# Results for point defects in crystals that contain caesium, maximum atomic spin moment and gap between filled and empty levels

What follows is a table of maximum atomic spin moment and gap between filled and empty levels for 8 point defects in crystals that contain caesium, computed with PBE0 in VASP 6.6.1. All calculations start from structures already relaxed with PBEsol.

| crystal | crystal structure | defect | max. spin moment of an atom (μB) | gap between filled and empty levels (eV) |
|---|---|---|---|---|
| CsF | rock salt | Cs vacancy, cell of 31 atoms | 0.1 | 0.0 |
| CsICl2 | R-3m | Se-doped, cell of 32 atoms | 0.5 | 2.0 |
| Cs2PtI6 | Fm-3m | Cs vacancy, cell of 35 atoms | 0.0 | 0.4 |
| Cs2Mg2I3Br3 | P-6m2 | Cs vacancy (site 2 of 2), cell of 29 atoms | 0.1 | 0.9 |
| CsHgSb | P6_3/mmc | Ge-doped, cell of 24 atoms | 0.5 | 1.1 |
| Cs2TiCl6 | Fm-3m | O-doped, cell of 36 atoms | 0.4 | 1.1 |
| CsRbSnI6 | F-43m | Sb-doped, cell of 36 atoms | 0.0 | 0.7 |
| Cs4LiFeBr8 | P4/mmm | Br vacancy (next to 1 Li), cell of 27 atoms | 3.4 | 1.1 |

Crystals with a larger maximum atomic spin moment mostly have a larger gap between filled and empty levels as well, though not in every case. Compare the Cs vacancy in CsF with Sb-doped CsRbSnI6: the Cs vacancy in CsF has the larger maximum atomic spin moment, 0.1 μB against 0.0 μB, while its gap between filled and empty levels of 0.0 eV is smaller than the 0.7 eV of Sb-doped CsRbSnI6.